Calculated mean nearest-neighbour distance and maximum zone-centre phonon frequency without LO shift for crystals of four elements

What follows is a table of 16 crystals of four elements. The mean nearest-neighbour distance and maximum zone-centre phonon frequency without LO shift in it were calculated at the MACE-MPA-0+D3(BJ) level with MACE. The mean atomic mass is listed for reference. It is fixed by the composition, not computed.

```
crystal               mean atomic mass (u)  mean nearest-neighbour distance (Å)  max. phonon at Γ, no LO shift (cm⁻¹)
ZrSi2SnO8 (P3m1)                      32.8                                 1.75                                  1097
La2SiGeO7 (Cm)                        44.6                                 1.82                                   922
Li2TaSbO6 (R-3)                       41.3                                 1.96                                   832
Sr2ZrHfO6 (Amm2)                      54.1                                 2.18                                   804
HfGe2SnO8 (Cmm2)                      47.5                                 1.94                                   796
Sr2HfSnO6 (I4/m)                      56.8                                 2.17                                   765
LaScAl2O6 (R32)                       33.4                                 1.96                                   761
ZrHfSn2O8 (Cmm2)                      52.9                                 2.08                                   752
ZrHfPb2O6 (Pm)                        78.0                                 2.11                                   726
MgZn3CdS5 (R3m)                       49.3                                 2.36                                   381
In6SbAsP4 (Cm)                        84.1                                 2.58                                   327
ZnSnAsP (I2_12_12_1)                  72.5                                 2.44                                   324
ZrHf2Se5S (P3m1)                      97.2                                 2.64                                   303
MgZn2CdSe4 (Pm)                       72.9                                 2.49                                   282
Ga2In2TeSe3 (P3m1)                    91.7                                 2.60                                   268
Sb2TeSeS (R3m)                        96.4                                 2.86                                   235
```

In this set, Sb2TeSeS has the largest mean nearest-neighbour distance, 2.86 Å, and ZrSi2SnO8 the smallest, 1.75 Å. On the whole, mean nearest-neighbour distance and maximum zone-centre phonon frequency without LO shift move in opposite directions here. Where the mean nearest-neighbour distance is larger, the maximum zone-centre phonon frequency without LO shift is usually lower. Compare Sr2ZrHfO6 with LaScAl2O6. Although Sr2ZrHfO6 has the larger mean nearest-neighbour distance, 2.18 Å against 1.96 Å, its maximum zone-centre phonon frequency without LO shift of 804 cm⁻¹ is higher than that of LaScAl2O6, 761 cm⁻¹.